### Films with (100) faces that contain sulfur: calculated band gap, mean nearest-neighbour distance and work function

The following table gathers calculated values of the band gap, mean nearest-neighbour distance and work function for 8 films with (100) faces that contain sulfur. All of them come from PBEsol calculations carried out in GPAW 26.7.0.

| crystal | crystal structure | film | band gap (eV) | mean nearest-neighbour distance (Å) | work function (eV) |
|---|---|---|---|---|---|
| CsCoCuS2(100) | I-4m2 | 7.7 Å | 0.00 | 2.455 | 3.7 |
| PdSeS(100) | Pca2_1 | 11.4 Å | 0.00 | 2.271 | 5.1 |
| AlIn2Cu3SO5(100) | – | 14 Å, S at the surface | 0.00 | 1.931 | 4.9 |
| Rb3AuHg2S3(100) | – | 10 Å, Hg at the surface | 0.00 | 2.793 | 3.9 |
| V2SeS(100) | Pmmn | 6.4 Å | 0.00 | 2.288 | 4.4 |
| CuAgAs2S2(100) | Pmn2_1 | 7.6 Å | 0.00 | 2.279 | 5.1 |
| Ga3SbS4(100) | I4/mmm | 5.4 Å | 0.00 | 2.493 | 4.0 |
| Ti2SeS(100) | Imm2 | 4.9 Å | 0.00 | 2.453 | 4.0 |

Of the crystals in the table, Rb3AuHg2S3(100) has the largest mean nearest-neighbour distance, at 2.793 Å, and AlIn2Cu3SO5(100) the smallest, at 1.931 Å. The work function and the mean nearest-neighbour distance broadly run against each other: where the work function is larger, the mean nearest-neighbour distance is usually smaller. Compare CuAgAs2S2(100) with AlIn2Cu3SO5(100). Although CuAgAs2S2(100) has the larger work function (5.1 eV versus 4.9 eV), its mean nearest-neighbour distance of 2.279 Å is larger than that of AlIn2Cu3SO5(100), which is 1.931 Å.